Table of shear modulus and elastic constant C33: crystals of space group I4/mcm

Here we compare 20 crystals of space group I4/mcm by their shear modulus and elastic constant C33. The values are not measured but calculated, with PET-OMat-S in UPET.

| crystal | shear modulus (GPa) | C33 (GPa) |
|---|---|---|
| KPb2Br5 | 7.33 | 17 |
| GaTlTe2 | 10.93 | 53 |
| In2Ni | 21.14 | 54 |
| PtPb2 | 12.73 | 87 |
| La3In4Cl | 32.03 | 93 |
| Th2Zn | 25.36 | 98 |
| Th2Ag | 17.84 | 107 |
| NaGaS2 | 13.54 | 122 |
| Mn2P | 72.61 | 155 |
| CuSi2 | 18.10 | 165 |
| Fe5SnB2 | 74.03 | 168 |
| Fe5GeB2 | 94.39 | 208 |
| AlPd3 | 45.02 | 220 |
| CoGe2 | 66.42 | 232 |
| Ta2Ag | 24.59 | 309 |
| Ta2Ni | 71.03 | 325 |
| CoMo2 | 92.62 | 369 |
| Al3Mo5 | 92.42 | 379 |
| CuIr2 | 47.74 | 392 |
| Ta5SiB2 | 174.00 | 445 |

As a rule, though not always, the crystals whose elastic constant C33 is higher are also those whose shear modulus is higher. Not every pair fits, however. For CuIr2 and Fe5GeB2 the elastic constant C33 is 392 GPa and 208 GPa, and the shear modulus is 47.74 GPa and 94.39 GPa, so the higher elastic constant C33 here goes with the lower shear modulus. The highest shear modulus in the table belongs to Ta5SiB2, at 174.00 GPa, and the lowest to KPb2Br5, at 7.33 GPa.